# Distance to the site's neighbours and change in volume per atom of point defects in crystals that contain oxygen

The table contains 11 point defects in crystals that contain oxygen. For each crystal it shows the distance to the site's neighbours and change in volume per atom, calculated with PBEsol in VASP.

<table>
<tr><th>crystal</th><th>crystal structure</th><th>defect</th><th>mean distance to neighbours (Å)</th><th>change in volume (%)</th></tr>
<tr><td>TaWO4</td><td>Cmmm</td><td>25% Cl</td><td>2.48</td><td>15.23</td></tr>
<tr><td>ScIn2Cu3O6</td><td>P-3m1</td><td>Pb-doped, cell of 36 atoms</td><td>2.28</td><td>2.22</td></tr>
<tr><td>Mg4ZnO5</td><td>R-3m</td><td>6.67% F</td><td>2.27</td><td>2.78</td></tr>
<tr><td>BaTiO3</td><td>Pmm2</td><td>16.7% C, +1.5% biaxial strain in the (100) plane</td><td>2.13</td><td>4.07</td></tr>
<tr><td>LaSc2BiO6</td><td>R3</td><td>12.5% Zr</td><td>2.09</td><td>0.06</td></tr>
<tr><td>WO3</td><td>P4/ncc</td><td>Bi-doped, cell of 32 atoms</td><td>2.06</td><td>0.36</td></tr>
<tr><td>GeSnO4</td><td>Cmmm</td><td>Al-doped, cell of 24 atoms</td><td>1.93</td><td>0.01</td></tr>
<tr><td>BaMoO3</td><td>cubic perovskite</td><td>4.17% N</td><td>1.90</td><td>0.02</td></tr>
<tr><td>SiO2</td><td>P3_221</td><td>Ga-doped, cell of 27 atoms</td><td>1.81</td><td>3.17</td></tr>
<tr><td>MgZn3O4</td><td>Pm</td><td>16.7% Al</td><td>1.81</td><td>0.02</td></tr>
<tr><td>KAlGeO4</td><td>P31c</td><td>25% Si</td><td>1.64</td><td>-0.78</td></tr>
</table>

- The change in volume per atom is largest for TaWO4 with 25% Cl, at 15.23 %, and smallest for KAlGeO4 with 25% Si, at -0.78 %.
- As a rule of thumb for this table, the larger the change in volume per atom, the larger the distance to the site's neighbours. Not every pair of crystals follows it.
- The tendency does not hold for Ga-doped SiO2 and LaSc2BiO6 with 12.5% Zr. For Ga-doped SiO2, the change in volume per atom is 3.17 % and the distance to the site's neighbours is 1.81 Å. For LaSc2BiO6 with 12.5% Zr, they are 0.06 % and 2.09 Å. So Ga-doped SiO2 has the larger change in volume per atom but the smaller distance to the site's neighbours.